Table of volume per atom, density and formation energy for crystals of space group C2/m

The table holds calculated volume per atom, density and formation energy. It covers 14 crystals of space group C2/m. The method is PET-OMat-S, and the program is UPET. Unlike the other columns, the mean atomic mass needs no calculation. It is fixed by the formula.

```
crystal     volume per atom (Å³)  density (g/cm³)  mean atomic mass (u)  formation energy (eV/atom)
Cd4Co3                     17.12            8.679                    89                       0.286
Ni2AgAu                    14.39           12.184                   106                       0.205
NiPtRu2                    13.56           13.957                   114                       0.096
Ni2Cu5                     11.43            9.034                    62                       0.010
TaW7                       16.38           18.602                   183                      −0.051
ZrTa2Ga9                   16.52            9.053                    90                      −0.263
Y2AlSi2Sn                  21.26            4.942                    63                      −0.533
Ta3Nb2C5                   11.31           11.575                    79                      −0.599
Nb3Mo2N5                   10.71            8.386                    54                      −0.656
CaZrCo4Si4                 14.20            5.608                    48                      −0.695
Ti5VC6                      9.97            5.027                    30                      −0.814
Y2InN3                     14.21            6.518                    56                      −1.106
Ti3Se4                     19.83            5.496                    66                      −1.178
YSc2N3                     12.61            4.848                    37                      −1.862
```

Where the density is higher, the mean atomic mass is usually higher too. Nb3Mo2N5 and Y2AlSi2Sn run against this tendency. The density of Nb3Mo2N5 is higher, at 8.386 g/cm³ against 4.942 g/cm³. Yet its mean atomic mass is lower, at 54 u against 63 u. The volume per atom is 21.26 Å³ for Y2AlSi2Sn and 10.71 Å³ for Nb3Mo2N5. This difference outweighs the heavier atoms of Y2AlSi2Sn. That is why Y2AlSi2Sn is less dense than Nb3Mo2N5. The density ranges from 4.848 g/cm³ for YSc2N3 to 18.602 g/cm³ for TaW7. For the 3 crystals that contain tantalum, the density averages 13.077 g/cm³. For all others it averages 7.698 g/cm³.